For 16 point defects in crystals that contain sulfur, the table gives the outward shift of the neighbours and defect formation energy as calculated with PET-OMAD-S in UPET.

```
crystal	crystal structure	defect	mean outward shift of neighbours (Å)	defect formation energy (eV)
Mg2ZnS3	Immm	Mg vacancy, cell of 29 atoms	0.1	4.57
Zr2CS	P6_3/mmc	C-on-S antisite, cell of 32 atoms	-0.1	3.62
PdPtS4	–	Pd vacancy, sheet, cell of 35 atoms	-0.2	2.92
NbCo2SbS2	Pmn2_1	S vacancy (next to 3 Co and 1 Nb), cell of 23 atoms	0.0	2.88
Cd2TeS	P3m1	S vacancy, −0.75% biaxial strain in the (0001) plane, cell of 35 atoms	-0.3	2.54
Hf3As2S3	P-62m	S vacancy, cell of 23 atoms	0.1	2.34
Pb7SeS6	C2/m	S vacancy (site 2 of 3), cell of 27 atoms	-0.1	2.16
HfSnTe2S2	Imma	S-on-Sn antisite, cell of 24 atoms	-0.1	1.94
MgPb2Se2S	P-3m1	Pb-on-Mg antisite, cell of 24 atoms	0.2	1.71
Ge2TeS	Cm	Te vacancy (site 2 of 2), cell of 31 atoms	-0.7	1.30
HfWTe3S	–	Te-on-S antisite, sheet, cell of 36 atoms	0.0	1.23
As4Se3S3	–	Se vacancy (site 3 of 3), sheet, cell of 29 atoms	-0.1	1.10
Sn3SeS2	P-3m1	S-on-Se antisite, cell of 24 atoms	-0.1	-0.01
Zn4TeSe2S	P-42m	S-on-Se antisite, cell of 32 atoms	-0.1	-0.22
MgZn2Cd2S5	R3m	Zn-on-Cd antisite (site 2 of 2), cell of 30 atoms	-0.2	-0.44
Re3As2S3	P-62m	Re vacancy, cell of 23 atoms	0.0	-0.75
```

In this table, the outward shift of the neighbours and the defect formation energy are not related in any clear way. With 4.57 eV, the Mg vacancy in Mg2ZnS3 has the highest defect formation energy of all, while the defect formation energy of the Re vacancy in Re3As2S3, −0.75 eV, is the lowest in the table.

The defects are neutral, and their energies refer to atoms exchanged with the pure elements.